## Defect formation energy and maximum gap near the Fermi level in a set of gallium vacancies in crystals that contain oxygen

The table below lists the defect formation energy and maximum gap near the Fermi level of 17 gallium vacancies in crystals that contain oxygen, as calculated with PBE in VASP.

| crystal | crystal structure | defect | defect formation energy (eV) | max. gap near the Fermi level (eV) |
|---|---|---|---|---|
| Ga2SiO5 | Pnma | Ga vacancy (6-fold site), cell of 31 atoms | 9.78 | 2.836 |
| GaBO3 | R-3c | Ga vacancy, cell of 39 atoms | 9.54 | 3.893 |
| Ga4GeO8 | C2/m | Ga vacancy (6-fold site), cell of 25 atoms | 9.36 | 1.911 |
| LuGaIn2O6 | R3 | Ga vacancy, cell of 39 atoms | 9.31 | 1.879 |
| GaIn3O6 | R3 | Ga vacancy, cell of 39 atoms | 9.09 | 1.160 |
| MgGa2O4 | spinel | Ga vacancy, cell of 27 atoms | 8.84 | 2.526 |
| MgAlGaO4 | Imma | Ga vacancy, cell of 27 atoms | 8.69 | 3.362 |
| Ga2O3 | R-3c | Ga vacancy, cell of 39 atoms | 8.64 | 2.154 |
| Al3GaO6 | R-3 | Ga vacancy, cell of 39 atoms | 8.59 | 4.304 |
| MgGa4CdO8 | F-43m | Ga vacancy, cell of 27 atoms | 8.57 | 1.736 |
| MgGaInO4 | R3m | Ga vacancy, cell of 27 atoms | 8.56 | 1.615 |
| LaYAlGaO6 | R3 | Ga vacancy, cell of 39 atoms | 8.46 | 4.574 |
| ScGaO3 | Cm | Ga vacancy (6-fold site), cell of 29 atoms | 8.17 | 3.095 |
| TiGa2O5 | C2/c | Ga vacancy, cell of 31 atoms | 8.08 | 1.923 |
| BaLaGaO4 | I4mm | Ga vacancy, cell of 34 atoms | 7.24 | 2.982 |
| Ga3NO3 | R-3m | Ga vacancy (next to 6 O), cell of 27 atoms | 7.15 | 1.893 |
| GaCuO2 | P6_3/mmc | Ga vacancy, −1% biaxial strain in the (0001) plane, cell of 31 atoms | 6.60 | 0.983 |

In this table, the defect formation energy and the maximum gap near the Fermi level show no clear relation. The defect formation energy of the Ga vacancy in Al3GaO6, 8.59 eV, lies close to that of the Ga vacancy in MgGa4CdO8, 8.57 eV. The maximum gap near the Fermi level, however, is 4.304 eV for the Ga vacancy in Al3GaO6 and 1.736 eV for the Ga vacancy in MgGa4CdO8.

Defect energies are given for neutral defects, with atoms exchanged with the pure elements.